**Calculated densities of crystals that contain niobium**

Calculations with PBEsol, carried out in VASP, give the densities of the 9 crystals that contain niobium listed below. No calculation is needed for the mean atomic mass, which is given by the formula.

| crystal | structure | mean atomic mass (u) | density (g/cm³) |
|---|---|---|---|
| Ta5Nb5Ge6 | Cm | 113 | 11.45 |
| NbPb2B | R3m | 130 | 10.38 |
| ErNbO2 | R-3m | 73 | 10.32 |
| NbGa2Ni9 | P4/mmm | 63 | 9.34 |
| Nb6InCd | Pm-3 | 98 | 9.02 |
| NbMoC | P4/nmm | 67 | 8.73 |
| HfNb2Si3 | Cmmm | 75 | 7.80 |
| Nb2V2SiGe | P4mm | 65 | 7.31 |
| BaSrNbPbO6 | Pmmm | 62 | 6.79 |

Where the density is higher, the mean atomic mass is mostly higher too. NbGa2Ni9 and HfNb2Si3 run against this tendency: the density of NbGa2Ni9 is higher (9.34 g/cm³ against 7.80 g/cm³), yet its mean atomic mass is lower (63 u against 75 u). In the comparison of HfNb2Si3 and NbGa2Ni9, the heavier atoms belong to HfNb2Si3, yet the lower density does too. Its atoms take up more room (15.92 Å³ against 11.26 Å³), and that accounts for the difference. For NbPb2B, the density is 10.38 g/cm³ and the mean atomic mass is 130 u. For ErNbO2, the density is nearly the same at 10.32 g/cm³, while the mean atomic mass is clearly different at 73 u.